Computed values of band gap, Young's modulus and Debye temperature for crystals that contain gallium

The table lists the band gap, Young's modulus and Debye temperature of 10 crystals that contain gallium, as calculated with PBEsol in the unnamed plane-wave code.

| crystal | structure | band gap (eV) | Young's modulus (GPa) | elastic Debye temperature (K) |
|---|---|---|---|---|
| AlGaInSb3 | P6_3mc | 0.00 | 62.2 | 228.88 |
| Al2GaIn2Sb5 | R3m | 0.00 | 63.2 | 231.22 |
| GaAgPtRu | F-43m | 0.00 | 131.8 | 258.25 |
| AlGa2Sb2As | Imm2 | 0.53 | 84.8 | 286.61 |
| Al2GaB3Sb6 | P3m1 | 0.00 | 92.1 | 303.66 |
| Ga4SbAs2P | R3m | 0.00 | 96.3 | 315.26 |
| Al2Ga2InAs5 | Imm2 | 0.65 | 94.7 | 322.59 |
| AlGa2In3P6 | P31m | 0.96 | 98.3 | 352.54 |
| Al2Ga4AsP5 | Pmm2 | 1.33 | 122.4 | 433.53 |
| Sc5GaN6 | P-6m2 | 0.93 | 184.2 | 588.28 |

The band gap is mostly larger where the Debye temperature is higher. An exception is formed by Ga4SbAs2P and AlGa2Sb2As: the Debye temperature of Ga4SbAs2P (315.26 K) is higher than that of AlGa2Sb2As (286.61 K), yet its band gap (0.00 eV) is smaller than that of AlGa2Sb2As (0.53 eV). The mean band gap amounts to 0.11 eV among the 5 crystals that contain antimony and to 0.77 eV among the rest.

With PBEsol, band gaps are usually obtained smaller than those measured.